## Calculated densities of states near the Fermi level for crystals that contain copper

For 16 crystals that contain copper I calculated the densities of states near the Fermi level with PBE, using FLEUR, and collected the results below. Structures: relaxed earlier with PBEsol, then used as they were. The mean atomic mass column isn't a calculated result. It follows directly from the formula.

\begin{tabular}{lrrr}
\hline
crystal & structure & mean atomic mass (u) & DOS within 0.2 eV of the Fermi level (states/eV per atom) \\
\hline
CuW2 & fluorite & 144 & 0.848 \\
CuAuSn2 & P-3m1 & 124 & 0.321 \\
CoCu2Pt2Rh & Pmm2 & 113 & 1.154 \\
Cu2Au & cubic Laves & 108 & 0.341 \\
CuSn2 & CdI2 type & 100 & 0.432 \\
In2Cu2SnSb & P-4m2 & 100 & 0.333 \\
InCu2 & P6\_3/mmc & 81 & 0.180 \\
Ga2InCu & P4/mmm & 79 & 0.416 \\
Ni3Cu3Sn2 & Amm2 & 76 & 0.527 \\
CrInFeCu & P4mm & 72 & 0.878 \\
CoNi2Cu2Rh & Pmm2 & 68 & 1.236 \\
Al3Cu2Ir & Cmmm & 67 & 0.242 \\
CoCu3 & Cmmm & 62 & 0.683 \\
NiCu3 & P4/mmm & 62 & 0.557 \\
TiAlCu & I4mm & 46 & 0.701 \\
Al2Cu & I4/mcm & 39 & 0.338 \\
\hline
\end{tabular}

CoNi2Cu2Rh has the highest density of states near the Fermi level in the table at 1.236 states/eV per atom, and InCu2 the lowest at 0.180 states/eV per atom. Density of states near the Fermi level and mean atomic mass don't follow each other in any obvious way here. Mean density of states near the Fermi level: 1.024 states/eV per atom for the 3 crystals that contain cobalt, 0.470 states/eV per atom for all others.